# Crystals of space group P4/mmm: calculated formation energy and net spin moment per atom

The table lists the formation energy and net spin moment per atom of 17 crystals of space group P4/mmm, calculated with PBEsol in VASP.

| crystal | formation energy (eV/atom) | net moment per atom (μB) |
|---|---|---|
| Cd6PtRuC2 | 0.9822 | 0.097 |
| Cr2PdRu | 0.2693 | 0.000 |
| CoNiCu4Ag2 | 0.2121 | 0.186 |
| Fe9Co5Ni2 | 0.0083 | 2.147 |
| LaMnZn2 | -0.0021 | 0.818 |
| Mn4Co4CN | -0.0099 | 1.384 |
| MnFeRh2 | -0.0363 | 0.000 |
| CoNiPt6 | -0.0637 | 0.000 |
| Mn2AuSi | -0.1388 | 0.000 |
| MnAlCo2 | -0.3271 | 1.010 |
| MnZn2Al2Ni3 | -0.3718 | 0.293 |
| HfAlCo2 | -0.5298 | 0.080 |
| Al2CoRh | -0.8497 | 0.043 |
| ZnCoPb2O4 | -0.9067 | 0.246 |
| Sr3Fe2CuO6 | -1.9486 | 0.497 |
| Sr2MnCoO6 | -2.0853 | 0.521 |
| Ba2TiFeO6 | -2.5988 | 0.341 |

The data give no sign of a clear connection between formation energy and net spin moment per atom.